We start from a table of 15 crystals that contain vanadium. For each one it gives the degree of spin polarisation near the Fermi level and density of states near the Fermi level, as calculated with LDA in GPAW. Before these calculations, the structures were relaxed with a different method, PBEsol.

| crystal | degree of spin polarisation (%) | DOS within 0.2 eV of the Fermi level (states/eV per atom) |
|---|---|---|
| Sr2VMnO6 (P4/mmm) | 27.31 | 0.223 |
| Ba2VMnO6 (Pmm2) | 4.14 | 0.230 |
| Ba2VSbO6 (P4/mmm) | 67.03 | 0.291 |
| Mg4VN4 (P-43m) | 93.46 | 0.368 |
| Hf3VN4 (Pm-3m) | 27.69 | 0.521 |
| VW4N5 (I4/m) | 52.23 | 0.573 |
| VGe2Sn (P-4m2) | 62.41 | 0.792 |
| TaVBe2P2 (P-6m2) | 8.84 | 0.806 |
| VPd4Ge (P-6m2) | 34.70 | 0.995 |
| V2NiPtSi2 (R3m) | 75.62 | 1.017 |
| VPtSi (P6_3/mmc) | 0.92 | 1.028 |
| NaVS2 (R3m) | 86.73 | 1.099 |
| VNi2Sn (Heusler) | 43.62 | 1.117 |
| V2MnCo (P4/mmm) | 11.72 | 1.230 |
| VCo2Ge (Heusler) | 9.30 | 1.400 |

The density of states near the Fermi level does not follow the degree of spin polarisation near the Fermi level in any clear way for these crystals. Of the crystals in the table, Mg4VN4 has the highest degree of spin polarisation near the Fermi level, 93.46 %, and VPtSi the lowest, 0.92 %.